For 6 crystals of space group I4/mmm that contain nickel, maximum zone-centre phonon frequency without LO shift, volume per atom, bulk modulus and maximum atomic spin moment were calculated with PBEsol in the unnamed plane-wave code. The table sums up what came out.

```
crystal   max. phonon at Γ, no LO shift (cm⁻¹)  volume per atom (Å³)  bulk modulus (GPa)  max. spin moment of an atom (μB)
NiAgRh2                                    250                13.572                 212                               0.5
NiCu2Ru                                    273                11.777                 214                               0.9
MnCo5Ni2                                   309                10.520                 213                               2.5
FeNi2                                      297                10.630                 213                               2.5
FeCo4Ni4                                   285                10.484                 231                               2.6
Fe2NiPt5                                   233                13.832                 248                               3.2
```

In most cases a larger volume per atom goes along with a lower maximum zone-centre phonon frequency without LO shift. MnCo5Ni2 goes against this: its volume per atom is larger than that of FeCo4Ni4 (10.520 Å³ against 10.484 Å³), yet its maximum zone-centre phonon frequency without LO shift is higher (309 cm⁻¹ against 285 cm⁻¹).